**Computed band gap, formation energy and effective electron mass for crystals of space group R3**

Calculations with PBE in GPAW supply the band gap, formation energy and effective electron mass of 7 crystals of space group R3, which the following table sets side by side. The mean atomic mass is simple arithmetic on the formula, not an output of the calculations.

```
crystal,band gap (eV),mean atomic mass (u),formation energy (eV/atom),electron mass (mₑ)
LuAl2GaS6,1.755,49,-1.102,0.26
Mg2ZrSiO6,4.695,26,-2.831,0.92
Na3AsH6O7,3.898,15,-1.333,0.49
Na2BiSbO6,1.579,47,-1.393,0.43
Si5SnC6,2.403,28,-0.026,0.40
Mg2Zn2Ge3SnO12,2.410,35,-1.803,0.26
AlB6Sb7,0.756,67,0.354,0.35
```

Between Mg2ZrSiO6, at -2.831 eV/atom, and AlB6Sb7, at 0.354 eV/atom, lie the formation energies of all the other crystals. Crystals with a larger band gap mostly have a lower formation energy. The trend does not hold for Si5SnC6 and Na2BiSbO6. The band gap of Si5SnC6 (2.403 eV) exceeds that of Na2BiSbO6 (1.579 eV), while the formation energy of Si5SnC6 (-0.026 eV/atom) is higher than the -1.393 eV/atom of Na2BiSbO6. On average, the formation energy comes to -1.840 eV/atom for the 4 crystals that contain oxygen and to -0.258 eV/atom for the rest.